The surface energy and mean nearest-neighbour distance of 16 films with (101) faces fill the table below. None of these numbers is measured. UPET 0.3.1 computes them all with PET-OMat-S.

```
crystal         crystal structure    film  surface energy (J/m²)  mean nearest-neighbour distance (Å)
GdFe2Sb2(101)              I4/mmm   7.5 Å                  0.577                               2.5748
CoSn2(101)                 I4/mcm   4.1 Å                  0.721                               2.5835
VSb2(101)                  I4/mcm   4.2 Å                  0.753                               2.5590
HfNbO4(101)                P4/mmm   8.7 Å                  0.871                               2.1579
SrCo2As2(101)              I4/mmm   3.7 Å                  0.889                               2.4759
La2InCu2(101)              P4/mbm   7.1 Å                  0.904                               2.7835
LaCo2P2(101)               I4/mmm   7.1 Å                  1.152                               2.3240
Sc2Sb(101)                 P4/nmm   7.3 Å                  1.253                               2.9080
TiAu4(101)                   I4/m  13.5 Å                  1.352                               2.7807
MoGe2(101)                 I4/mmm   6.2 Å                  1.461                               2.6469
Cr2In(101)                 I4/mmm   8.6 Å                  1.474                               2.5125
Zr2Si(101)                 I4/mcm   6.2 Å                  1.844                               2.7181
VMo4Si2Ge(101)             I4/mcm   4.3 Å                  1.956                               2.4928
Co2Pt3Rh(101)              P4/mmm  10.6 Å                  2.128                               2.5558
Ta2Si(101)                 I4/mcm   3.9 Å                  2.404                               2.5911
Fe2B(101)                  I4/mcm   4.8 Å                  2.743                               2.0418
```

The highest surface energy belongs to Fe2B(101) (2.743 J/m²) and the lowest to GdFe2Sb2(101) (0.577 J/m²). The mean nearest-neighbour distance and the surface energy show no clear relation in this table.